**Table of degree of spin polarisation near the Fermi level and density for crystals of four elements**

The values in the following table are the degree of spin polarisation near the Fermi level and density of 7 crystals of four elements. I obtained them from PBEsol calculations carried out in VASP.

| crystal | degree of spin polarisation (%) | density (g/cm³) |
|---|---|---|
| BaCo2AsP (I4mm) | 22 | 6.6 |
| La2FeP2Se (P-6m2) | 100 | 4.4 |
| RbKMn2O3 (R-3m) | 11 | 2.9 |
| CoPd4PtSi3 (Pm) | 40 | 10.4 |
| AlRuBi2O6 (C2/m) | 21 | 9.1 |
| CaY2CrO6 (R-3) | 100 | 4.9 |
| SrCaRu2O6 (Fm-3m) | 9 | 6.0 |

No crystal here exceeds the density of CoPd4PtSi3, which is 10.4 g/cm³, and none falls below that of RbKMn2O3, which is 2.9 g/cm³. The degree of spin polarisation near the Fermi level does not follow the density in any clear way here.